For 11 crystals of space group P3m1 that contain selenium, the table gives the shear modulus and minimum optical phonon frequency. These are calculated values, obtained with rVV10 in the unnamed code.

```
crystal      shear modulus (GPa)  min. optical phonon at Γ (cm⁻¹)
ZrTiSe2S2                  22.38                             28.1
V2TeSe2S                   18.97                             27.5
W2Te3Se                    30.11                             20.8
In4TeSeS2                  14.07                             20.1
Bi5AsTe3Se3                21.68                             17.3
Ga4TeSe3                   15.93                             17.3
VW3Se2S6                   34.15                             16.0
W4Te7Se                    29.44                             14.1
W4Te3Se3S2                 31.46                             14.0
Zr4Te3Se3S2                10.08                             10.5
Zr2Te3Se                   13.40                             10.5
```

The shear modulus ranges from 10.08 GPa for Zr4Te3Se3S2 up to 34.15 GPa for VW3Se2S6. We find no clear connection between the minimum optical phonon frequency and the shear modulus of these crystals. Averaged over the 4 crystals that contain tungsten, the shear modulus is 31.29 GPa, compared with 16.64 GPa for the remaining crystals.